CP2K calculations at the PBEsol level gave the maximum atomic spin moments of the 14 crystals that contain oxygen listed here. Before these calculations, each structure was relaxed with PBE. Unlike the other columns, the mean atomic mass follows directly from the formula.

\begin{tabular}{lrr}
\hline
crystal & max. spin moment of an atom (μB) & mean atomic mass (u) \\
\hline
TiV2WO8 (P2/m) & 1.57 & 38.47 \\
Li3Ni2SbO6 (C2/c) & 1.55 & 29.66 \\
CrReO4 (Immm) & 2.72 & 50.37 \\
TiTaO4 (P2\_1/c) & 0.75 & 48.80 \\
MgMnSeO (Cm) & 4.61 & 43.55 \\
Sc2TiBiO6 (R3) & 0.68 & 44.28 \\
Ga2CuO4 (spinel) & 0.00 & 38.14 \\
YScMn2O6 (P-3m1) & 3.95 & 33.97 \\
Ba3ZrRuSnO9 (Amm2) & 1.46 & 57.80 \\
Fe3SbO7 (R3m) & 4.13 & 36.48 \\
TiFeO3 (R3c) & 3.82 & 30.34 \\
VO2 (P3\_121) & 1.13 & 27.65 \\
Sr2NiWO6 (I4/m) & 1.62 & 51.38 \\
SrNbCrPbO6 (F-43m) & 2.90 & 53.57 \\
\hline
\end{tabular}

Maximum atomic spin moment and mean atomic mass show no clear relation in this table. The maximum atomic spin moment ranges from 0.00 μB for Ga2CuO4 to 4.61 μB for MgMnSeO.